### Young's modulus, product of resistivity and mean free path and formation energy calculated for crystals that contain lithium

For 6 crystals that contain lithium, the Young's modulus, product of resistivity and mean free path and formation energy were calculated with PBEsol using VASP and are given below.

| crystal | structure | Young's modulus (GPa) | resistivity × mean free path (×10⁻¹⁶ Ω m²) | formation energy (eV/atom) |
|---|---|---|---|---|
| SrLi3 | Fm-3m | 4.8 | 12.885 | 0.076 |
| LiIn2Pd | Heusler | 84.8 | 12.085 | −0.486 |
| Li2AlAg | F-43m | 77.8 | 8.790 | −0.252 |
| Li2GaPt | F-43m | 96.9 | 8.528 | −0.647 |
| LiFePt2 | P4/mmm | 166.0 | 8.248 | −0.303 |
| LiCu2 | P6/mmm | 62.4 | 8.220 | 0.051 |

As a tendency, the Young's modulus is lower for the crystals with a higher formation energy. LiFePt2 and LiIn2Pd run against this tendency. The formation energy is −0.303 eV/atom for LiFePt2 and −0.486 eV/atom for LiIn2Pd, but the Young's modulus of LiFePt2, 166.0 GPa, is higher than that of LiIn2Pd, 84.8 GPa. In this set, SrLi3 has the lowest Young's modulus, 4.8 GPa, and LiFePt2 the highest, 166.0 GPa.